For 12 sheets that contain tin, the table gives the ionisation energy, minimum direct gap and layer spacing. The values come from calculations with LDA, carried out in SIESTA.

| crystal | form | ionisation energy (eV) | minimum direct gap (eV) | layer spacing (Å) |
|---|---|---|---|---|
| SnSb2Te4 | 2 layers | 4.8 | 0.33 | 13.567 |
| GeSnBi4Te8 | 2 layers | 5.1 | 0.51 | 13.613 |
| PtSnS4 | 3 layers | 5.9 | 0.77 | 5.224 |
| SnSe2 | 4 layers | 5.9 | 0.79 | 5.832 |
| TiSn2S6 | 2 layers | 6.4 | 0.83 | 5.546 |
| PtSnSe2S2 | 3 layers | 5.6 | 0.92 | 5.368 |
| ZrSn3S8 | 2 layers | 6.6 | 0.95 | 5.575 |
| ZrSn2S6 | 2 layers | 6.7 | 1.08 | 5.620 |
| SnS2 | 3 layers | 6.5 | 1.54 | 5.550 |
| SnPb2O3 | 2 layers | 4.0 | 1.70 | 4.830 |
| SnO | 3 layers | 4.3 | 1.72 | 4.686 |
| HfSnO3 | 2 layers | 5.0 | 3.20 | 6.397 |

Among these crystals, ZrSn2S6 reaches the highest ionisation energy. The crystal with the lowest ionisation energy is SnPb2O3. The ionisation energy does not follow the layer spacing in any evident way.